### Maximum atomic spin moment and formation energy of crystals of space group P2/m that contain tin

Using PBE in VASP 6.6.1, we obtained the maximum atomic spin moment and formation energy of 9 crystals of space group P2/m that contain tin. The table shows them. Mean atomic masses are taken from the formula alone.

```
crystal       mean atomic mass (u)  max. spin moment of an atom (μB)  formation energy (eV/atom)
Zr2MoSnTe8                     118                               1.1                      -0.440
Mn11In4Sn                       74                               3.3                       0.269
Co3Ag3Au2Sn4                   114                               0.9                       0.101
La3Mn2Sn7                      113                               2.8                      -0.452
ZnFe6Sn                         65                               2.6                       0.195
CoAgAu2Sn4                     129                               0.6                      -0.092
Cr7Cd2Sn6                       87                               3.1                       0.282
ZnCo2Ni2Sn11                   100                               0.0                       0.073
FeCoSn2                         88                               1.8                      -0.025
```

- The maximum atomic spin moment largely runs against the mean atomic mass. Crystals with a higher mean atomic mass mostly show a smaller maximum atomic spin moment.
- An exception is Zr2MoSnTe8. Its mean atomic mass of 118 u is higher than the 100 u of ZnCo2Ni2Sn11. Its maximum atomic spin moment of 1.1 μB is larger than the 0.0 μB of ZnCo2Ni2Sn11.
- With similar mean atomic masses of 114 u and 113 u, Co3Ag3Au2Sn4 and La3Mn2Sn7 still differ in maximum atomic spin moment, at 0.9 μB and 2.8 μB.
- Mn11In4Sn has the largest maximum atomic spin moment, 3.3 μB. ZnCo2Ni2Sn11 has the smallest maximum atomic spin moment, 0.0 μB.

These calculations do not show whether all of these crystals can be made. Some exist only on paper.